The table lists the effective hole mass and band gap of 15 crystals that contain sulfur, all calculated with LDA in GPAW. Before these calculations, all structures were relaxed with PBEsol.

| crystal | hole mass (mₑ) | band gap (eV) |
|---|---|---|
| SiGeS4 (I-4) | 1.085 | 2.16 |
| TaVS5 (P2_1/m) | 1.061 | 0.45 |
| WMoS6 (P2_1) | 0.969 | 0.96 |
| BaCuSF (P4/nmm) | 0.852 | 1.47 |
| Al2SeS (Pmn2_1) | 0.840 | 1.66 |
| AlInS3 (P6_3/mmc) | 0.764 | 0.98 |
| Mg2Zn3CdS6 (P31m) | 0.490 | 1.99 |
| GePbSeS (Pmc2_1) | 0.476 | 0.70 |
| NaAg3S2 (Ibam) | 0.420 | 1.46 |
| Tl3AsS3 (R3m) | 0.357 | 0.65 |
| Cd6SeS5 (P3m1) | 0.292 | 0.56 |
| Zn2Cd2SeS3 (P3m1) | 0.283 | 0.57 |
| Cd2SeS (Pm) | 0.194 | 0.52 |
| Mg2Cd2HgSe4S (Pm) | 0.161 | 0.32 |
| Cd3Te2S (I-4m2) | 0.114 | 0.36 |

The effective hole mass and the band gap broadly go together: crystals whose effective hole mass is larger mostly have a larger band gap. The tendency fails for TaVS5 relative to NaAg3S2: the effective hole mass is larger for TaVS5 (1.061 mₑ, as against 0.420 mₑ), whereas the band gap is smaller (0.45 eV, as against 1.46 eV). No crystal in the table exceeds SiGeS4 in band gap (2.16 eV), and none falls below Mg2Cd2HgSe4S (0.32 eV).